# Defect formation energy, outward shift of the neighbours and maximum shift of a host atom, calculated for indium vacancies

For 20 indium vacancies, defect formation energy, outward shift of the neighbours and maximum shift of a host atom were calculated with PBE in VASP, and the table gives the results.

```
crystal       crystal structure                                                 defect  defect formation energy (eV)  mean outward shift of neighbours (Å)  max. shift of a host atom (Å)
In2BiSbTe6                    –      In vacancy (site 2 of 2), sheet, cell of 19 atoms                           1.4                                 -0.46                            2.6
GaIn3Sb2As2                 R3m   In vacancy (next to 3 As and 1 Sb), cell of 31 atoms                           2.6                                 -0.32                            0.6
Al2In3Sb2As3                R3m   In vacancy (next to 3 As and 1 Sb), cell of 29 atoms                           2.6                                 -0.33                            0.5
AlGaIn2Sb4                 Pmm2                           In vacancy, cell of 31 atoms                           2.3                                 -0.37                            0.4
In6As5P                    P3m1             In vacancy (site 1 of 6), cell of 35 atoms                           3.2                                 -0.33                            0.4
InBSbP                      R3m                           In vacancy, cell of 27 atoms                           2.0                                 -0.34                            0.4
GaIn2Sb2As                 P3m1   In vacancy (next to 3 As and 1 Sb), cell of 23 atoms                           2.6                                 -0.27                            0.3
Al3In                    I4/mmm                           In vacancy, cell of 35 atoms                           0.3                                 -0.13                            0.3
GaInAg2S4                   I-4                           In vacancy, cell of 31 atoms                           4.0                                 -0.07                            0.2
AlIn3O6                      R3             In vacancy (site 1 of 3), cell of 39 atoms                           7.8                                  0.17                            0.2
Sc4AlIn2N7                  R3m             In vacancy (site 2 of 2), cell of 41 atoms                           3.9                                  0.13                            0.2
GaInN2                    P-4m2                           In vacancy, cell of 31 atoms                           5.4                                  0.14                            0.2
AlInSbP                     R3m                           In vacancy, cell of 27 atoms                           3.6                                 -0.13                            0.1
LiInTe2                   I-42d                           In vacancy, cell of 31 atoms                           3.7                                 -0.13                            0.1
InPt6Sb                  P4/mmm                           In vacancy, cell of 31 atoms                           2.2                                 -0.08                            0.1
In2Au                    P4/nmm  In vacancy (next to 1 Au and 12 In), cell of 23 atoms                           0.3                                 -0.05                            0.1
AlIn5P6                   P-4m2             In vacancy (site 3 of 3), cell of 23 atoms                           4.2                                 -0.11                            0.1
Ga2InN3                    P3m1             In vacancy (site 1 of 2), cell of 35 atoms                           5.6                                  0.07                            0.1
In                          fcc                           In vacancy, cell of 26 atoms                           0.4                                 -0.05                            0.1
InPd5As                  P4/mmm                           In vacancy, cell of 27 atoms                           3.1                                 -0.02                            0.0
```

The outward shift of the neighbours is largest for the In vacancy in AlIn3O6 and smallest for the In vacancy in In2BiSbTe6. As a rule, though not in every case, the crystals with a larger outward shift of the neighbours have a smaller maximum shift of a host atom. The In vacancy in AlIn3O6 and the In vacancy in AlInSbP go against this tendency. The outward shift of the neighbours of the In vacancy in AlIn3O6 is 0.17 Å and that of the In vacancy in AlInSbP is -0.13 Å, but the maximum shift of a host atom of the In vacancy in AlIn3O6, 0.2 Å, is larger than that of the In vacancy in AlInSbP, 0.1 Å. For the 3 crystals that contain nitrogen, the outward shift of the neighbours averages 0.11 Å. The remaining crystals average -0.18 Å. Neutral defects only. Their energies are for atoms exchanged with the pure elements.